The table below lists outward shift of the neighbours, density of states near the Fermi level, maximum shift of a host atom and defect formation energy for 10 point defects in crystals that contain cobalt, calculated with PBEsol in the unnamed code.

```
crystal,crystal structure,defect,mean outward shift of neighbours (Å),DOS within 0.4 eV of the Fermi level (states/eV per atom),max. shift of a host atom (Å),defect formation energy (eV)
Mn2Fe2Co,I4mm,"Mn vacancy (next to 8 Fe), cell of 24 atoms",-0.061,1.27,0.1,2.320
CoNiSi2,Pmn2_1,"Si-on-Co antisite, −1.5% biaxial strain in the (100) plane, cell of 32 atoms",0.052,0.31,0.3,2.177
CoNi3Si4,Pm,"Ni vacancy (site 1 of 3), cell of 31 atoms",-0.039,0.29,0.3,2.159
AlCo,C2/m,"Co-on-Al antisite, cell of 36 atoms",-0.026,0.83,0.0,2.101
MgTiCo6C2,P4/mmm,"Ti-on-Co antisite (site 1 of 3), cell of 40 atoms",0.075,0.73,0.1,1.027
Hf2CoCu,P4/mmm,"Cu vacancy, cell of 31 atoms",-0.062,0.89,0.1,0.950
Al4CoNiPt2,Amm2,"Co vacancy, +1.5% biaxial strain in the (001) plane, cell of 31 atoms",-0.002,0.45,0.1,0.722
CoNi9Pd2,P4/mmm,"Pd-on-Ni antisite (site 2 of 4), cell of 48 atoms",0.046,1.41,0.1,0.164
FeCo,P2_1/m,"Co-on-Fe antisite, cell of 32 atoms",0.003,0.98,0.0,0.090
Co3Ir,P-6m2,"Co-on-Ir antisite, cell of 36 atoms",-0.029,1.14,0.0,-0.160
```

The outward shift of the neighbours of the Ti-on-Co antisite in MgTiCo6C2 is the largest in the set (0.075 Å), and that of the Cu vacancy in Hf2CoCu is the smallest (-0.062 Å). Density of states near the Fermi level and outward shift of the neighbours show no clear relation in this table. All defects are neutral. Energies refer to atoms exchanged with the pure elements.